Work function, surface energy, density of states near the Fermi level and mean nearest-neighbour distance for a set of films that contain titanium

For 8 films that contain titanium, the work function, surface energy, density of states near the Fermi level and mean nearest-neighbour distance were calculated with PBE, using the unnamed plane-wave code. The values are given in the table below.

```
crystal           crystal structure    film  work function (eV)  surface energy (J/m²)  DOS within 0.2 eV of the Fermi level (states/eV per atom)  mean nearest-neighbour distance (Å)
TiMo(010)                      Cmmm   4.7 Å                4.57                  2.241                                                        1.4                               2.6378
TiVCo2Si2(100)               Pmn2_1   3.6 Å                4.57                  2.479                                                        1.1                               2.3017
TiCu(101)                    P4/nmm  13.8 Å                4.30                  2.150                                                        0.8                               2.5866
TiAl4(11-20)                   R-3m   4.4 Å                3.96                  1.171                                                        0.7                               2.7352
TiReSi(10-10)                 P-62m  13.8 Å                4.50                  2.751                                                        0.6                               2.5016
HfTiN2(001)                    Pmmn  18.7 Å                3.64                  2.669                                                        0.5                               2.1570
TiTa2NbC4(11-20)                R3m   6.3 Å                4.12                  3.313                                                        0.5                               2.1064
HfTiCN(11-20)                   R3m   4.7 Å                3.49                  3.203                                                        0.3                               2.1042
```

A larger mean nearest-neighbour distance tends to go with a lower surface energy in this table. This does not hold for TiMo(010) and TiCu(101). The mean nearest-neighbour distance of TiMo(010) is larger (2.6378 Å against 2.5866 Å), but its surface energy is higher (2.241 J/m² against 2.150 J/m²). In this set, the mean nearest-neighbour distance is largest for TiAl4(11-20) and smallest for HfTiCN(11-20), with values of 2.7352 Å and 2.1042 Å.